# Comparing effective electron mass, volume per atom and minimum direct gap across crystals that contain aluminium

We calculated effective electron mass, volume per atom and minimum direct gap for 8 crystals that contain aluminium. The method was PBEsol and the program was VASP 6.6.1. The results are collected in the table below. Unlike the other columns, the mean atomic mass was not computed. It is simply read off from the formula.

```
crystal     structure  electron mass (mₑ)  volume per atom (Å³)  minimum direct gap (eV)  mean atomic mass (u)
Al2GaN3            Cm               0.267                 10.77                    3.270                 27.62
Sc3Al2GaN6       P3m1               0.336                 12.44                    2.588                 28.55
ScAlGaN3           Cc               1.121                 11.87                    3.155                 30.61
AlGaCu2O4       P-3m1               0.541                 10.43                    2.115                 35.97
BaAlAsO3F2      P-62c               1.650                 14.05                    2.538                 40.65
AlGaAg2S4         I-4               0.178                 20.79                    1.393                 55.09
Sr2TaAlS6        C2/m               0.425                 21.02                    0.647                 57.55
Al4In2As5P         Cm               0.101                 24.08                    1.182                 61.93
```

- The largest volume per atom in this set belongs to Al4In2As5P, and the smallest volume per atom belongs to AlGaCu2O4. Their values are 24.08 Å³ and 10.43 Å³.
- Most crystals with a higher mean atomic mass also have a larger volume per atom. This is a tendency, not a strict rule.
- AlGaCu2O4 and Sc3Al2GaN6 go against this tendency. AlGaCu2O4 has the higher mean atomic mass of the two (35.97 u and 28.55 u), but its volume per atom of 10.43 Å³ is smaller than that of Sc3Al2GaN6, which is 12.44 Å³.
- The 5 crystals that contain gallium have a mean volume per atom of 13.26 Å³. For the rest, the mean is 19.72 Å³.